Computed minimum direct gap and effective electron mass for crystals of space group P-3m1 that contain oxygen

The following table gives minimum direct gap and effective electron mass for 7 crystals of space group P-3m1 that contain oxygen. The values were obtained with r2SCAN+rVV10, as implemented in VASP 6.6.1. All calculations start from structures relaxed with PBEsol. The mean atomic mass is derived from the composition and does not depend on the calculations.

```
crystal     minimum direct gap (eV)  electron mass (mₑ)  mean atomic mass (u)
ScIn3O6                        1.85                 0.3                  48.5
LuGa2InO6                      2.78                 0.3                  52.5
ScGa3O6                        2.99                 0.3                  35.0
LuGa2BiO6                      2.75                 0.4                  61.9
SrNb2Pb3O9                     3.04                 0.5                  69.3
LaYSc2O6                       3.71                 0.9                  41.4
ScAl3O6                        5.01                 1.9                  22.2
```

Crystals with a larger minimum direct gap mostly have a larger effective electron mass as well. ScGa3O6 and LuGa2BiO6 run against this tendency. The minimum direct gap is 2.99 eV for ScGa3O6 and 2.75 eV for LuGa2BiO6, but the effective electron mass of ScGa3O6, 0.3 mₑ, is smaller than that of LuGa2BiO6, 0.4 mₑ. The series ScAl3O6 5.01 eV, ScGa3O6 2.99 eV, ScIn3O6 1.85 eV differs in one element only, taken down its group, and the minimum direct gap decreases throughout.